Calculations with r2SCAN in VASP 6.6.1 were carried out for 8 crystals of space group C2, and the resulting band gap and volume per atom are collected in the table.

| crystal | band gap (eV) | volume per atom (Å³) |
|---|---|---|
| SiC3 | 2.33 | 7.671 |
| TiWO5 | 2.54 | 11.235 |
| MgZn3C4N8 | 3.95 | 13.232 |
| Ti2TaAl2W3 | 0.00 | 15.979 |
| Ba3CaPd2O6 | 0.74 | 16.500 |
| ZrHf5S2 | 0.00 | 20.753 |
| Zn2Cu2SiSn3P8 | 0.00 | 20.837 |
| Zn2GePbAs4 | 0.00 | 24.585 |

The largest volume per atom in the table is found for Zn2GePbAs4 (24.585 Å³), and the smallest volume per atom for SiC3 (7.671 Å³). Where a crystal has a larger volume per atom than another, its band gap is in most cases smaller. Exceptions exist, such as MgZn3C4N8 compared with SiC3. The volume per atom of MgZn3C4N8 (13.232 Å³) is larger than that of SiC3 (7.671 Å³), but its band gap (3.95 eV) is larger than 2.33 eV. Of the crystals listed, 3 contain zinc. Their mean volume per atom is 19.551 Å³, against 14.428 Å³ for the remainder.